The table below lists the calculated shear modulus, bulk modulus and elastic constant C44 of 8 crystals that contain nickel. All values were obtained with WC in SIESTA.

| crystal | structure | shear modulus (GPa) | bulk modulus (GPa) | C44 (GPa) |
|---|---|---|---|---|
| NiO | R-3m | 75.04 | 217.2 | 99.73 |
| NiAu3 | Cu3Au type | 32.75 | 195.8 | 58.48 |
| Al2NiRu | P4/mmm | 111.25 | 197.2 | 122.41 |
| NiO | P4_2/mmc | 44.23 | 207.4 | 26.94 |
| Ni3Pd | Cu3Au type | 95.14 | 229.7 | 133.37 |
| Ni3Ru | Cu3Au type | 102.68 | 255.3 | 144.99 |
| NiO | rock salt | 57.44 | 190.4 | 54.81 |
| Al2NiAg | R-3m | 48.39 | 128.6 | 39.84 |

At the upper end of the elastic constant C44 column stands Ni3Ru with 144.99 GPa. At the lower end stands NiO (P4_2/mmc) with 26.94 GPa. There is a general tendency for the elastic constant C44 to be higher in crystals whose shear modulus is higher. An exception is found in Al2NiAg and NiAu3. The shear modulus is 48.39 GPa for Al2NiAg and 32.75 GPa for NiAu3, so Al2NiAg has the higher shear modulus, while its elastic constant C44, 39.84 GPa, is lower than that of NiAu3, 58.48 GPa. Crystals that contain oxygen, of which there are 3, show a mean elastic constant C44 of 60.49 GPa, while the other crystals average 99.82 GPa.